Listed here are 14 crystals of space group Pm together with their Young's modulus and volume per atom, each obtained from a PBEsol calculation in the unnamed code.

\begin{tabular}{lrr}
\hline
crystal & Young's modulus (GPa) & volume per atom (Å³) \\
\hline
Si5GeSnC5 & 259 & 12.62 \\
Mg4ZnCdO6 & 224 & 10.05 \\
SiGeSnN4 & 165 & 12.89 \\
TaNbV2O10 & 127 & 12.92 \\
Si5Ge6Sn & 125 & 22.33 \\
AlGa5As3P3 & 117 & 21.38 \\
AlGaIn2P4 & 99 & 22.67 \\
GaInAsP & 92 & 23.94 \\
Al2In2As3P & 87 & 24.61 \\
Al6Sb3As2P & 86 & 25.40 \\
La2BrCl5 & 47 & 26.53 \\
Ba4ClF7 & 26 & 20.19 \\
Cs3RbPb4Br12 & 19 & 36.20 \\
ScBr2Cl & 16 & 31.12 \\
\hline
\end{tabular}

As a rule, though with exceptions, a crystal whose volume per atom is larger has a lower Young's modulus. Compare GaInAsP with Ba4ClF7. The former has the larger volume per atom, 23.94 Å³ against 20.19 Å³, but its Young's modulus is higher, 92 GPa against 26 GPa.